Calculated elastic constant C33 and density, crystals of space group P-6m2 that contain sulfur

The table lists elastic constant C33 and density for 10 crystals of space group P-6m2 that contain sulfur. We compute all values with PBEsol in the unnamed plane-wave code.

| crystal | C33 (GPa) | density (g/cm³) |
|---|---|---|
| AlGaIn2S6 | 152.16 | 4.17 |
| Na2LiCuS2 | 41.92 | 2.87 |
| Nb4SeS3 | 366.83 | 7.21 |
| Ni2SeS | 211.95 | 6.90 |
| Co2SeS | 256.19 | 7.36 |
| La2HSeSF | 118.95 | 5.97 |
| Nb4Se3S | 305.95 | 7.87 |
| La2HS2F | 119.97 | 5.51 |
| VTl2CS | 162.75 | 8.63 |
| Cu2SeS | 146.26 | 6.48 |

The table shows the density mostly following the elastic constant C33: higher elastic constant C33, higher density. Not every pair follows the pattern. For Nb4SeS3 and VTl2CS, the elastic constants C33 are 366.83 GPa and 162.75 GPa, so Nb4SeS3 has the higher elastic constant C33, yet the densities are 7.21 g/cm³ and 8.63 g/cm³, and the density of Nb4SeS3 is the lower one. The elastic constant C33 spans from 41.92 GPa for Na2LiCuS2 to 366.83 GPa for Nb4SeS3.